Below, the table shows the Poisson's ratio, elastic constant C33, lattice parameter a and minimum optical phonon frequency of 10 crystals of space group I4/mmm, as we calculate them with HSE06 in the unnamed code.

| crystal | Poisson's ratio | C33 (GPa) | a (Å) | min. optical phonon at Γ (cm⁻¹) |
|---|---|---|---|---|
| WSi2 | 0.16 | 595 | 3.206 | 263.77 |
| Al4Co2RhRu | 0.22 | 402 | 4.105 | 185.67 |
| NbPt2 | 0.35 | 481 | 3.385 | 114.70 |
| V2Al | 0.24 | 252 | 3.097 | 284.39 |
| Hf3C2N | 0.18 | 561 | 3.254 | 138.43 |
| Al4Co2CuRu | 0.23 | 278 | 3.941 | 140.94 |
| Zr2N2O | 0.38 | 286 | 3.999 | 176.15 |
| Zr3C2N | 0.19 | 530 | 3.287 | 190.01 |
| NbAl5Pt2 | 0.29 | 242 | 4.077 | 84.92 |
| Ti3C2N | 0.19 | 595 | 3.019 | 267.78 |

Crystals with a higher Poisson's ratio tend to have a lower elastic constant C33. Compared with Al4Co2CuRu, NbPt2 goes against the trend. It has a higher Poisson's ratio, 0.35 instead of 0.23, and still its elastic constant C33 of 481 GPa is higher than the 278 GPa of Al4Co2CuRu. If we split the table, the 3 crystals that contain carbon reach a mean Poisson's ratio of 0.19, and the rest reach 0.27.